The data set covers 11 crystals that contain indium. For each crystal it gives longitudinal speed of sound, bulk modulus and transverse speed of sound, calculated with PET-OMAD-S using UPET 0.3.1.

| crystal | longitudinal speed of sound (km/s) | bulk modulus (GPa) | transverse speed of sound (km/s) |
|---|---|---|---|
| GaInB2N4 (P3m1) | 7.449 | 215.87 | 3.676 |
| LuScIn2N4 (P2/m) | 6.252 | 191.77 | 3.537 |
| YGa4InN6 (Cm) | 6.254 | 151.82 | 3.237 |
| InAg4Au2Sn (P3m1) | 3.137 | 96.97 | 1.126 |
| Lu3InN (Pm-3m) | 4.093 | 96.56 | 2.434 |
| LaInGe (P6_3/mmc) | 3.678 | 58.80 | 1.955 |
| AlIn2As3 (P3m1) | 4.300 | 56.95 | 2.325 |
| AlIn2SbAs2 (Imm2) | 4.105 | 52.53 | 2.234 |
| LiIn2BiS2 (I-4m2) | 3.125 | 35.26 | 1.516 |
| Al3InHg2Se8 (C2) | 3.238 | 32.98 | 1.851 |
| Li2GaInTe4 (I-4) | 2.988 | 26.90 | 1.571 |

- Crystals with a higher bulk modulus mostly have a higher longitudinal speed of sound as well.
- InAg4Au2Sn and AlIn2SbAs2 run against this tendency. The bulk modulus of InAg4Au2Sn is higher, at 96.97 GPa against 52.53 GPa. Yet its longitudinal speed of sound is lower, at 3.137 km/s against 4.105 km/s.
- Lu3InN and AlIn2As3 likewise break the pattern. The bulk modulus is higher for Lu3InN (96.56 GPa) than for AlIn2As3 (56.95 GPa). The longitudinal speed of sound of Lu3InN (4.093 km/s) is still lower than that of AlIn2As3 (4.300 km/s).
- The 4 crystals that contain nitrogen have a mean bulk modulus of 164.00 GPa. The others have a mean of 51.48 GPa.
- The bulk modulus ranges from 26.90 GPa for Li2GaInTe4 to 215.87 GPa for GaInB2N4.

Not every crystal listed here is known to be synthesizable. Some are hypothetical.